For 15 crystals of space group C222 that contain oxygen, the table gives the lattice parameter a, lattice parameter b and band gap. These are calculated values, obtained with PBEsol in SIESTA. Unlike the other columns, the mean atomic mass is taken from the formula rather than calculated.

| crystal | a (Å) | b (Å) | band gap (eV) | mean atomic mass (u) |
|---|---|---|---|---|
| Zr3HfO8 | 5.65 | 10.63 | 3.88 | 48.3 |
| Zr2TiSnO8 | 5.56 | 10.55 | 3.11 | 39.8 |
| Zr3TiO8 | 5.57 | 10.44 | 2.90 | 37.5 |
| ZrHfMo2O8 | 5.55 | 10.43 | 0.00 | 49.1 |
| Hf3TiO8 | 5.54 | 10.30 | 3.02 | 59.3 |
| ZrHfTi2O8 | 5.49 | 10.11 | 2.21 | 41.1 |
| ZrHfV2O8 | 5.44 | 10.00 | 0.00 | 41.6 |
| ZrHfTa2O8 | 5.68 | 9.93 | 0.00 | 63.3 |
| HfTi3O8 | 5.40 | 9.86 | 2.24 | 37.5 |
| ZrHfSi2O8 | 5.27 | 9.83 | 3.55 | 37.8 |
| Ti3NbO8 | 5.44 | 9.54 | 0.00 | 30.4 |
| ZrHfW2O8 | 5.67 | 9.28 | 0.00 | 63.8 |
| TiSi3O8 | 5.06 | 8.75 | 3.03 | 21.7 |
| Ge2CO6 | 4.98 | 8.61 | 3.00 | 28.1 |
| Si2CO6 | 4.86 | 8.16 | 5.85 | 18.2 |

Crystals with a higher mean atomic mass mostly have a larger lattice parameter a as well, though the trend is not strict. The trend does not hold for ZrHfV2O8 and Zr3TiO8. With 41.6 u against 37.5 u, ZrHfV2O8 has the higher mean atomic mass, and still its lattice parameter a, at 5.44 Å, is smaller than that of Zr3TiO8, at 5.57 Å. Of all the crystals listed, ZrHfTa2O8 has the largest lattice parameter a (5.68 Å) and Si2CO6 the smallest (4.86 Å). Crystals that contain silicon, 3 in this table, average 5.06 Å in lattice parameter a, while the others average 5.50 Å. Band gaps calculated with PBEsol are usually smaller than measured ones. These calculations do not settle whether each crystal can be made. A few of them have so far been described only on paper.